**Crystals of space group R-3m that contain sulfur: band gap and formation energy**

The table below lists band gap and formation energy for 11 crystals of space group R-3m that contain sulfur, calculated with r2SCAN in GPAW.

| crystal | band gap (eV) | formation energy (eV/atom) |
|---|---|---|
| RbYS2 | 2.731 | -2.199 |
| Rb2CdSeSO6 | 3.936 | -1.522 |
| ZrHfS4 | 0.242 | -1.513 |
| TiSn3S8 | 0.873 | -0.723 |
| Pb2TeS | 0.827 | -0.571 |
| InAgS2 | 0.380 | -0.550 |
| RbIrS2 | 0.000 | -0.532 |
| CsIrS2 | 0.000 | -0.502 |
| Rh3Pb2S2 | 0.000 | -0.475 |
| Ge2SeS | 0.000 | -0.153 |
| Bi2S3 | 0.000 | 0.276 |

A higher formation energy mostly goes together with a smaller band gap in this table. One departure from this concerns Pb2TeS and ZrHfS4. Although the formation energy of Pb2TeS is higher, at -0.571 eV/atom against -1.513 eV/atom, its band gap is larger, at 0.827 eV against 0.242 eV. A mean band gap of 2.222 eV is found for the 3 crystals that contain rubidium, and one of 0.290 eV for the others. A nearly equal formation energy (-1.522 eV/atom for Rb2CdSeSO6, -1.513 eV/atom for ZrHfS4) does not bring an equal band gap here: the values are 3.936 eV and 0.242 eV.